Using VASP with r2SCAN, the mean nearest-neighbour distance, density and band gap were calculated for 16 crystals of space group P2 that contain tin, and the table below presents them side by side. The mean atomic mass requires no calculation of the crystal at all, since it follows from the formula.

```
crystal,mean nearest-neighbour distance (Å),density (g/cm³),band gap (eV),mean atomic mass (u)
ZrSnTeS3,2.472,3.63,1.5,72
Si10GeSn5,2.461,4.03,0.2,59
Si4GeSn3,2.487,4.41,0.0,68
ZrWSn2Se4S4,2.526,5.24,0.0,80
HfTi2SnO8,1.953,5.70,3.5,43
HfSi2SnO8,1.821,6.10,4.3,40
SiSn3O8,1.897,6.58,2.4,43
GeSn3Pb4,2.806,7.09,0.0,157
ZrHfSn2O8,2.035,7.26,3.8,53
HfGe2SnO8,1.916,7.45,3.1,48
HfSn3O8,2.035,7.65,3.0,55
AgAu2PdSn16,2.854,8.24,0.0,125
Hf3SnO8,2.030,8.97,4.4,65
CuAu3Sn2Sb2,2.743,10.54,0.0,142
Cu5Au5Sn2,2.710,13.42,0.0,128
InAu9Sn2,2.873,15.56,0.0,177
```

Crystals with a larger band gap tend to have a smaller mean nearest-neighbour distance, although this is a tendency rather than a strict rule. A counterexample is provided by ZrHfSn2O8, whose band gap of 3.8 eV is larger than the 2.4 eV of SiSn3O8, while its mean nearest-neighbour distance (2.035 Å) is nevertheless larger than the 1.897 Å of SiSn3O8.